# Table of crystals of space group Cm with their minimum direct gap, formation energy and volume per atom

I calculated the minimum direct gap, formation energy and volume per atom for 13 crystals of space group Cm with PBE+D3(BJ), using CP2K 2026.2, and put the results in the table below. The values for mean atomic mass follow from the formula alone and weren't calculated.

| crystal | minimum direct gap (eV) | formation energy (eV/atom) | volume per atom (Å³) | mean atomic mass (u) |
|---|---|---|---|---|
| AlB4P5 | 0.6 | −0.3656 | 12.97 | 22.5 |
| GaB4P5 | 0.5 | −0.3494 | 12.93 | 26.8 |
| Ga3InO6 | 1.3 | −1.6987 | 11.67 | 42.0 |
| AlGaIn2O6 | 1.7 | −1.8918 | 11.60 | 42.2 |
| Al4As3P | 1.7 | −0.4488 | 22.09 | 45.5 |
| MgZn2CdS4 | 1.9 | −0.9750 | 21.76 | 49.5 |
| Al5SbAs3P | 1.2 | −0.3795 | 23.47 | 51.2 |
| AlCuBr2Cl2 | 1.4 | −1.0516 | 23.18 | 53.5 |
| AlInBAs3 | 0.5 | −0.0551 | 21.04 | 62.9 |
| Al3In2As4P | 1.0 | −0.3271 | 24.43 | 64.1 |
| Ga4As3P | 0.6 | −0.3182 | 22.28 | 66.8 |
| Ga5SbAs3P | 0.2 | −0.2803 | 23.64 | 72.6 |
| MgZn2CdTe4 | 1.1 | −0.5466 | 31.27 | 97.2 |

There is a general tendency for the volume per atom to be larger where the mean atomic mass is higher, with some exceptions. It doesn't hold for AlGaIn2O6 and AlB4P5. With 42.2 u against 22.5 u, AlGaIn2O6 has the higher mean atomic mass of the two, yet its volume per atom (11.60 Å³) is smaller than that of AlB4P5 (12.97 Å³). Averaged over the 5 crystals that contain gallium, the volume per atom is 16.42 Å³, compared with 22.53 Å³ for the others.